Films that contain antimony: calculated ionisation energy, band gap and electron affinity

Below are ionisation energy, band gap and electron affinity of 11 films that contain antimony. They come from PBEsol calculations run in GPAW 26.7.0. Structure relaxation was done separately, with LDA.

```
crystal           crystal structure                     film  ionisation energy (eV)  band gap (eV)  electron affinity (eV)
InSb(110)                         –  11 Å, Sb at the surface                     4.5            0.5                   3.997
Sb4Te3S3(010)                  C2/m                    8.2 Å                     4.7            0.8                   3.937
Ga2SbP(11-20)                   R3m                    8.1 Å                     4.8            0.9                   3.933
GaInSbAs(11-20)                P3m1                    8.5 Å                     4.9            1.0                   3.878
Na2YSbF8(11-20)                   –   8 Å, Sb at the surface                     6.5            4.7                   1.740
Si15Sb2N18(0001)                  –   7 Å, Sb at the surface                     5.1            1.5                   3.554
Al3GaSbAs3(010)                  Cm                   10.2 Å                     5.1            0.6                   4.524
AlInSbP(11-20)                  R3m                    8.4 Å                     4.9            0.9                   3.947
LiZnSb(11-20)                P6_3mc                    6.5 Å                     4.4            0.3                   4.167
BiSb(11-20)                     R3m                    6.6 Å                     4.4            0.2                   4.147
SrLiSb(010)                    Pnma                    9.5 Å                     3.0            1.1                   1.931
```

The electron affinity and the band gap tend to move in opposite directions. One exception involves Al3GaSbAs3(010) and BiSb(11-20). Of the two, Al3GaSbAs3(010) has the larger electron affinity, 4.524 eV to 4.147 eV. Its band gap, at 0.6 eV, is larger than the 0.2 eV of BiSb(11-20). For the electron affinity, Na2YSbF8(11-20) marks the low end of the table and Al3GaSbAs3(010) the high end.